Calculated ionisation energy, band gap and electron affinity for films with (100) faces

The following 14 films with (100) faces were calculated with revPBE+D3(BJ). The program was CP2K 2026.2. The table shows their ionisation energy, band gap and electron affinity. A prior relaxation with PBEsol provided the crystal structures.

| crystal | crystal structure | film | ionisation energy (eV) | band gap (eV) | electron affinity (eV) |
|---|---|---|---|---|---|
| Al2O3(100) | C2/m | 22.9 Å | 6.8 | 4.45 | 2.35 |
| AlIn2BN4(100) | I-4 | 11.4 Å | 4.9 | 0.37 | 4.52 |
| K2HgO2(100) | I4/mmm | 5.8 Å | 2.9 | 0.49 | 2.37 |
| Al2Ga2InAs5(100) | I-4m2 | 8.1 Å | 4.8 | 1.01 | 3.80 |
| Mg3H2Cl4(100) | I4/mmm | 10.9 Å | 7.6 | 4.27 | 3.31 |
| Si2GeC(100) | Pmn2_1 | 8.5 Å | 4.7 | 0.36 | 4.33 |
| Ga2O3(100) | C2/m | 6.0 Å | 7.0 | 2.36 | 4.67 |
| AlInBAs3(100) | Imm2 | 3.8 Å | 4.4 | 0.61 | 3.83 |
| MgSiO3(100) | C2/m | 20.7 Å | 6.4 | 3.24 | 3.18 |
| SiSn(100) | Imm2 | 6.3 Å, H-capped | 4.5 | 1.46 | 3.06 |
| AlIn2Cu3O6(100) | C2/m | 14.1 Å | 5.6 | 0.20 | 5.41 |
| Ga2InN3(100) | Cmc2_1 | 5.0 Å | 5.8 | 1.26 | 4.58 |
| SiGeO4(100) | Pmn2_1 | 5.6 Å | 8.1 | 2.83 | 5.24 |
| ZnGeN2(100) | Pna2_1 | 5.4 Å | 5.6 | 1.59 | 3.99 |

At the top of the range lies Al2O3(100), with a band gap of 4.45 eV. At the bottom lies AlIn2Cu3O6(100), with 0.20 eV. On the whole, the ionisation energy is higher where the band gap is larger. This is a tendency, not a law. Not every pair follows this. SiSn(100) has a band gap of 1.46 eV, and AlIn2Cu3O6(100) one of 0.20 eV. The ionisation energy of SiSn(100) is lower, however, at 4.5 eV compared with 5.6 eV. The 5 crystals that contain indium have a mean band gap of 0.69 eV. For the others, the mean is 2.34 eV.